# Table of Debye temperature and Young's modulus for a set of crystals of space group P1

We ran PET-MAD-S 1.6 calculations in UPET 0.3.1 for 14 crystals of space group P1. The table gives the resulting Debye temperature and Young's modulus for each of them.

| crystal | elastic Debye temperature (K) | Young's modulus (GPa) |
|---|---|---|
| Ga2In6Te6SeS | 179.5 | 44 |
| Ta2Nb2As3P | 400.5 | 239 |
| Zr3WO8 | 526.0 | 235 |
| ZnAu2GeTe2Se2 | 134.0 | 27 |
| Al3Ga5P4N4 | 557.2 | 181 |
| TaNb3As3P | 416.3 | 230 |
| Zn2Ge2SbAsP2 | 331.4 | 99 |
| Al2CuAgTe4 | 196.8 | 46 |
| CdCu2GeS4 | 295.3 | 70 |
| Zn2Cd3HgTe6 | 171.6 | 43 |
| Ga2In2SbAsP2 | 283.7 | 82 |
| Al2Ga4As3P3 | 384.1 | 109 |
| CdAg2SnSe2S2 | 146.2 | 24 |
| Al3GaPN3 | 696.1 | 223 |

There is a general tendency for a higher Young's modulus to come with a higher Debye temperature, with some exceptions. Compare Al3Ga5P4N4 with Ta2Nb2As3P: the Debye temperature is higher for Al3Ga5P4N4 (557.2 K against 400.5 K), while the Young's modulus is lower (181 GPa against 239 GPa). We also see an exception in Al3GaPN3 compared with Zr3WO8. At 696.1 K, Al3GaPN3 has a higher Debye temperature than Zr3WO8 (526.0 K), but a lower Young's modulus (223 GPa against 235 GPa). For the 3 entries that contain selenium, the mean Young's modulus comes to 32 GPa, while the remaining crystals average 142 GPa.